# Band gap and volume per atom of crystals that contain nitrogen

For 10 crystals that contain nitrogen, the band gap and volume per atom were calculated with WC. The program used was SIESTA. The table below shows the results. The mean atomic mass follows from the chemical formula alone, so it is not a calculated result.

| crystal | structure | band gap (eV) | mean atomic mass (u) | volume per atom (Å³) |
|---|---|---|---|---|
| Nb4N2O | P-6m2 | 0.00 | 59.38 | 12.5 |
| ScInN2 | P4/mmm | 0.46 | 46.95 | 12.1 |
| WMoN | P2/m | 0.00 | 97.93 | 12.0 |
| ScN | rock salt | 0.00 | 29.48 | 11.2 |
| Zn2SiGeN4 | Pc | 2.63 | 35.94 | 10.9 |
| GaAl3N4 | P3m1 | 3.34 | 25.84 | 10.8 |
| GaAl3N4 | P-43m | 3.33 | 25.84 | 10.8 |
| Sc2AlN3 | C2/m | 0.37 | 26.49 | 10.4 |
| ZrTi3N4 | C2/m | 0.00 | 36.36 | 10.1 |
| Si3N4 | Fd-3m | 3.22 | 20.04 | 8.4 |

Split the table in two groups. The 3 crystals that contain scandium have a mean band gap of 0.28 eV, and all others have a mean of 1.79 eV. Crystals with a larger band gap mostly have a lower mean atomic mass. This is a tendency, not a strict rule. Compare ScInN2 and ScN. ScInN2 has the larger band gap, 0.46 eV against 0.00 eV. Its mean atomic mass, however, is higher: 46.95 u against 29.48 u. The tendency also fails for Zn2SiGeN4 and Sc2AlN3. Zn2SiGeN4 has the larger band gap of the two (2.63 eV and 0.37 eV), yet the mean atomic mass of Zn2SiGeN4, 35.94 u, is higher than the 26.49 u of Sc2AlN3.